# Maximum atomic spin moment and Fermi velocity across crystals of space group R-3m that contain nickel

For 10 crystals of space group R-3m that contain nickel, we calculated the maximum atomic spin moment and Fermi velocity. The calculations used LDA and were carried out in Quantum ESPRESSO. The crystal structures were relaxed beforehand with PBEsol.

```
crystal  max. spin moment of an atom (μB)  mean Fermi velocity (×10⁵ m/s)
NiPt                                 0.77                             3.3
MnNi2Pt                              1.69                             2.4
Fe2CoNi                              2.23                             2.3
FeNi2Pt                              2.62                             3.2
Fe2NiPt                              2.67                             3.5
CoNi2Pt                              1.82                             3.1
Ni3Pd                                0.73                             2.5
NiCu3                                0.00                             5.5
FeNi                                 2.40                             3.5
CoNi                                 1.67                             3.5
```

At the top of the Fermi velocity scale sits NiCu3, with 5.5 ×10⁵ m/s. At the bottom sits Fe2CoNi, with 2.3 ×10⁵ m/s. For this set of crystals, the Fermi velocity does not track the maximum atomic spin moment.